### Crystals of four elements, with bulk modulus, density and elastic constant C44

Here are 8 crystals of four elements. The bulk modulus, density and elastic constant C44 in each row come from PET-MAD-S 1.6 calculations run in UPET. A calculation of this kind does not settle whether each crystal can be made. Several may exist only on paper.

| crystal | bulk modulus (GPa) | density (g/cm³) | C44 (GPa) |
|---|---|---|---|
| TiNbCN (P4/mmm) | 253 | 6.593 | 126 |
| ZrVCN (P4/mmm) | 260 | 6.347 | 125 |
| LuCuHgAs2 (P3m1) | 66 | 8.949 | 23 |
| MgZn2Hg3S6 (P3m1) | 61 | 5.647 | 17 |
| NaSbTeSe (R3m) | 32 | 5.039 | 16 |
| Cd4BiAsCl2 (P3m1) | 28 | 5.259 | 7 |
| YZnAgP2 (P3m1) | 85 | 5.553 | 5 |
| LiCSN (P6_3mc) | 17 | 1.316 | 3 |

Crystals with a higher bulk modulus mostly have a higher density too. ZrVCN and LuCuHgAs2 go against this. ZrVCN has the higher bulk modulus, 260 GPa to 66 GPa, while its density of 6.347 g/cm³ is lower than the 8.949 g/cm³ of LuCuHgAs2. If we group by whether the crystals contain carbon, the 3 that do average 177 GPa in bulk modulus, and the others 54 GPa.